# Table of density of states near the Fermi level, volume per atom and density for crystals of space group P-6m2 that contain selenium

I used GPAW with PBE+D3(BJ) to calculate the density of states near the Fermi level, volume per atom and density of 7 crystals of space group P-6m2 that contain selenium. The table collects the results. The mean atomic mass is listed for reference and follows from the formula alone.

```
crystal	DOS within 0.2 eV of the Fermi level (states/eV per atom)	volume per atom (Å³)	density (g/cm³)	mean atomic mass (u)
TaNbSe2S2	0.86	19.99	6.87	82.65
NbAsTe2Se2	0.71	23.52	6.84	96.83
TiTeSe	0.63	23.18	6.08	84.81
TiMoTe2Se2	0.52	22.21	6.94	92.83
ZrTeSe	0.43	26.47	6.23	99.27
HfTeSe	0.35	26.40	8.07	128.35
TiMoSe4	0.23	20.26	6.28	76.62
```

The volume per atom ranges from 19.99 Å³ for TaNbSe2S2 to 26.47 Å³ for ZrTeSe. In most pairs of crystals, the one with the higher mean atomic mass also has the larger volume per atom. One deviation concerns TaNbSe2S2 and TiMoSe4: with 82.65 u against 76.62 u, TaNbSe2S2 has the higher mean atomic mass, yet its volume per atom, 19.99 Å³, is smaller than the 20.26 Å³ of TiMoSe4. Not all of the crystals here are known to be makeable, and calculations of this kind do not decide it. Some exist only on paper.